Crystals of space group I-42m, bulk modulus, formation energy, shear modulus and mean nearest-neighbour distance

Here are bulk modulus, formation energy, shear modulus and mean nearest-neighbour distance for 9 crystals of space group I-42m. All values come from MACE-MPA-0 calculations run in MACE 0.3.16.

| crystal | bulk modulus (GPa) | formation energy (eV/atom) | shear modulus (GPa) | mean nearest-neighbour distance (Å) |
|---|---|---|---|---|
| NiPb3P4 | 51.16 | 0.12 | 5.7 | 2.39 |
| ZnAu2SnTe4 | 39.64 | −0.20 | 9.6 | 2.74 |
| Pd4Se3O | 74.89 | −0.33 | 14.2 | 2.28 |
| In2CdGeSb4 | 42.36 | −0.04 | 16.1 | 2.75 |
| Al2CuAgTe4 | 43.34 | −0.35 | 17.1 | 2.64 |
| HfMnCu2S4 | 70.30 | −0.77 | 18.1 | 2.36 |
| In4As3P | 57.48 | −0.25 | 23.0 | 2.62 |
| Pd4SeO3 | 114.92 | −0.41 | 26.1 | 2.14 |
| ZnBe3O4 | 180.15 | −2.48 | 101.8 | 1.71 |

There is a general tendency for a larger mean nearest-neighbour distance to come with a lower bulk modulus. Compare In2CdGeSb4 with ZnAu2SnTe4: mean nearest-neighbour distance is 2.75 Å and 2.74 Å, bulk modulus is 42.36 GPa and 39.64 GPa. So In2CdGeSb4 has the larger mean nearest-neighbour distance but the higher bulk modulus. The bulk modulus of ZnBe3O4 is highest in the table at 180.15 GPa, while that of ZnAu2SnTe4 is lowest at 39.64 GPa. Among the crystals, 3 contain oxygen. Their mean bulk modulus is 123.32 GPa, against 50.71 GPa for the remaining ones.